For 17 crystals of space group P-3m1 that contain nitrogen we calculated density, lattice parameter a and density of states near the Fermi level with PBE, using SIESTA, and collected the results in the table. The column for mean atomic mass is taken from the formula, not from the calculations. With PBE, volumes tend to come out slightly too large, which makes the densities slightly too low.

| crystal | density (g/cm³) | a (Å) | mean atomic mass (u) | DOS within 0.2 eV of the Fermi level (states/eV per atom) |
|---|---|---|---|---|
| Ti4V2CN | 5.021 | 2.9469 | 39.9 | 1.174 |
| Zr2TiN3 | 6.621 | 3.1871 | 45.4 | 0.351 |
| VMo3N4 | 8.332 | 2.8489 | 49.4 | 0.445 |
| Ti4Nb2CN | 5.862 | 2.9874 | 50.4 | 1.000 |
| HfTi2N3 | 8.422 | 3.0961 | 52.7 | 0.360 |
| Zr2NbN3 | 7.471 | 3.2219 | 52.9 | 0.366 |
| Nb4CN3 | 8.087 | 3.0162 | 53.2 | 0.309 |
| Nb4Al2CN | 6.471 | 3.0785 | 56.5 | 0.414 |
| HfMo3N4 | 10.271 | 2.9109 | 65.3 | 0.381 |
| TaMo2C2N | 10.623 | 3.0825 | 68.5 | 0.486 |
| Hf2Ti4CN | 7.825 | 3.0584 | 71.8 | 0.815 |
| Ti4Ta2CN | 8.444 | 2.9897 | 72.4 | 1.020 |
| Hf2TiC2N | 10.527 | 3.2117 | 73.8 | 0.183 |
| Nb4Ru2CN | 8.946 | 3.0759 | 75.0 | 0.704 |
| Hf2TaC2N | 13.416 | 3.2325 | 96.0 | 0.244 |
| HfTa2N3 | 14.423 | 3.1636 | 97.1 | 0.370 |
| HfW2N3 | 14.985 | 3.0913 | 98.0 | 0.420 |

In most pairs, the crystal with the higher density of states near the Fermi level has the smaller lattice parameter a. Hf2Ti4CN and HfMo3N4 go against this. The density of states near the Fermi level is 0.815 states/eV per atom for Hf2Ti4CN and 0.381 states/eV per atom for HfMo3N4, while the lattice parameter a is 3.0584 Å for Hf2Ti4CN and 2.9109 Å for HfMo3N4, so Hf2Ti4CN has the larger lattice parameter a despite its higher density of states near the Fermi level. Another case that does not fit is HfW2N3 compared with Nb4CN3. With 0.420 states/eV per atom, HfW2N3 has a higher density of states near the Fermi level than Nb4CN3 with 0.309 states/eV per atom, and still the lattice parameter a of HfW2N3 (3.0913 Å) is larger than that of Nb4CN3 (3.0162 Å). Replacing one element by its heavier group neighbours, as in Ti4V2CN 2.9469 Å, Ti4Nb2CN 2.9874 Å, Ti4Ta2CN 2.9897 Å, increases the lattice parameter a each time. Averaged over the 3 crystals that contain molybdenum, the lattice parameter a is 2.9474 Å, against 3.0969 Å for the rest.